Mean nearest-neighbour distance and formation energy in crystals of space group Pmmm

The following table gives mean nearest-neighbour distance and formation energy for 9 crystals of space group Pmmm. Each value is a calculated one. The method is PBEsol, and the program is VASP 6.6.1.

```
crystal     mean nearest-neighbour distance (Å)  formation energy (eV/atom)
Hg8Te7S                                    2.91                      -0.051
Mg2Cd2TeS3                                 2.68                      -0.814
NbAlCoPt                                   2.63                      -0.425
ZrTi7Si8                                   2.61                      -0.612
Li2HfV                                     2.60                       0.397
NaZnHCl2                                   2.30                      -0.958
BaMgZrHfO6                                 2.22                      -3.045
BaMgHfTiO6                                 2.13                      -2.991
Zr2HfMoB8                                  2.02                      -0.903
```

The mean nearest-neighbour distance ranges from 2.02 Å for Zr2HfMoB8 to 2.91 Å for Hg8Te7S. The mean nearest-neighbour distance tends to follow the formation energy. When the formation energy is higher, the mean nearest-neighbour distance is mostly larger. Li2HfV and Mg2Cd2TeS3 break the pattern. The formation energy is 0.397 eV/atom for Li2HfV and -0.814 eV/atom for Mg2Cd2TeS3. The mean nearest-neighbour distance is 2.60 Å for Li2HfV and 2.68 Å for Mg2Cd2TeS3, so that of Li2HfV is smaller. This is not the only exception. For Zr2HfMoB8 and BaMgZrHfO6, the formation energy is -0.903 eV/atom and -3.045 eV/atom, so Zr2HfMoB8 has the higher formation energy. The mean nearest-neighbour distance is 2.02 Å for Zr2HfMoB8 and 2.22 Å for BaMgZrHfO6, so the mean nearest-neighbour distance of Zr2HfMoB8 is smaller.